# Calculated Young's modulus and elastic constant C12 of crystals of space group R3m

Here we have calculated the Young's modulus and elastic constant C12 for 20 crystals of space group R3m, using PBE as the method and the unnamed code as the program, and collected the results in a table. One column needs no calculation at all: the mean atomic mass comes straight from the formula of each crystal.

```
crystal        Young's modulus (GPa)  mean atomic mass (u)  C12 (GPa)
V2MnCoP2                         262                  46.3        138
Ti4CrFe2Ni                       191                  51.7        127
YSc2AlN4                         301                  32.7        121
YSc3AlN5                         315                  32.1        118
YSc3InN5                         290                  40.9        101
Al2Ga2AsN3                       110                  38.8         57
Al2In3P5                          92                  55.3         43
GaIn4P5                           85                  68.4         39
Al4In4SbAs3P4                     84                  64.9         39
GaAlAs2                          100                  61.6         38
AlIn3As2P2                        79                  72.9         37
Al4In4Sb3AsP4                     77                  70.7         35
ZnBe3Te3S                         93                  63.4         33
GaInSbP                           75                  84.3         32
Cd2TeSe                           37                 107.8         29
InAlSb2                           60                  96.3         27
Bi5Sb3                            41                 176.3         25
LiYTe2                            11                  87.8         17
K4ZnAsP                           20                  46.8          9
Rb2PtBr3Cl3                       14                  79.1          6
```

The Young's modulus and the elastic constant C12 generally go up together here: where the Young's modulus is higher, the elastic constant C12 is usually higher too. We should not expect the rule to hold for every pair. For YSc3AlN5 and V2MnCoP2, the Young's modulus values are 315 GPa and 262 GPa, so YSc3AlN5 has the higher one, but the elastic constant C12 values are 118 GPa and 138 GPa, and the elastic constant C12 of YSc3AlN5 is lower. The tendency also fails for ZnBe3Te3S compared with Al4In4SbAs3P4. Here ZnBe3Te3S is the crystal with the higher Young's modulus (93 GPa versus 84 GPa), and still its elastic constant C12 is lower, since it comes to 33 GPa, whereas Al4In4SbAs3P4 has 39 GPa.